### Values of formation energy and net spin moment per atom in crystals of space group P3m1

For 12 crystals of space group P3m1, the table reports the formation energy and net spin moment per atom as calculated with PBE in VASP. The formula of each crystal fixes its mean atomic mass, so this column is not a calculated result.

```
crystal      mean atomic mass (u)  formation energy (eV/atom)  net moment per atom (μB)
MnCo9PdPt                    73.9                      0.0434                     1.585
GdYO3                        58.8                     -3.4920                     1.400
LaGdO3                       68.8                     -3.4358                     1.400
Mn2Zn2Te3Se                  87.8                     -0.1655                     1.197
AlFePN                       32.0                      0.0216                     0.929
ZnCoO2                       39.1                     -1.0301                     0.751
MgCoO2                       28.8                     -1.6482                     0.750
CoNiPBr                      57.1                      0.0076                     0.487
TaCrMoC3                     60.8                     -0.1348                     0.275
TiV3SnC3                     44.4                      0.4970                     0.239
TiPd6Si3Ge3                  76.0                     -0.3380                     0.072
MgCd2Cu3O6                   44.6                     -0.9416                     0.019
```

The formation energy and the net spin moment per atom show no clear relation in this table. Of all entries, TiV3SnC3 has the highest formation energy (0.4970 eV/atom) and GdYO3 the lowest formation energy (-3.4920 eV/atom). Averaged over the 5 crystals that contain oxygen, the formation energy is -2.1095 eV/atom. The remaining crystals average -0.0098 eV/atom.